## Computed work function, density of states near the Fermi level and net spin moment per atom of films that contain manganese

Calculated work function, density of states near the Fermi level and net spin moment per atom for 7 films that contain manganese are given in the table. The calculations used PBEsol as implemented in CP2K 2026.2. The geometries used here come from an earlier relaxation with PBE.

<table>
<tr><th>crystal</th><th>crystal structure</th><th>film</th><th>work function (eV)</th><th>DOS within 0.2 eV of the Fermi level (states/eV per atom)</th><th>net moment per atom (μB)</th></tr>
<tr><td>TaMnSi4(100)</td><td>C2/m</td><td>11.7 Å</td><td>4.793</td><td>0.5</td><td>0.22</td></tr>
<tr><td>Mn2WB4(010)</td><td>Immm</td><td>7.7 Å</td><td>5.080</td><td>0.5</td><td>0.60</td></tr>
<tr><td>MnPt3(111)</td><td>Cu3Au type</td><td>6.8 Å</td><td>5.307</td><td>1.1</td><td>1.15</td></tr>
<tr><td>MnGa(110)</td><td>P4/mmm</td><td>13.4 Å</td><td>4.794</td><td>0.6</td><td>1.43</td></tr>
<tr><td>MnCrTe2(11-20)</td><td>R3m</td><td>6.6 Å</td><td>4.757</td><td>0.5</td><td>2.08</td></tr>
<tr><td>Mn2ZnNi(110)</td><td>P4/mmm</td><td>4.1 Å</td><td>4.143</td><td>0.6</td><td>2.11</td></tr>
<tr><td>MnFeO2(001)</td><td>I4_1/amd</td><td>4.5 Å</td><td>3.631</td><td>0.5</td><td>2.17</td></tr>
</table>

The largest net spin moment per atom in the table belongs to MnFeO2(001) (2.17 μB), and the smallest to TaMnSi4(100) (0.22 μB). On the whole, the work function runs against the net spin moment per atom: where the net spin moment per atom is larger, the work function is usually smaller. One departure from the trend: MnPt3(111) has a larger net spin moment per atom than TaMnSi4(100) (1.15 μB versus 0.22 μB), while its work function is larger (5.307 eV versus 4.793 eV).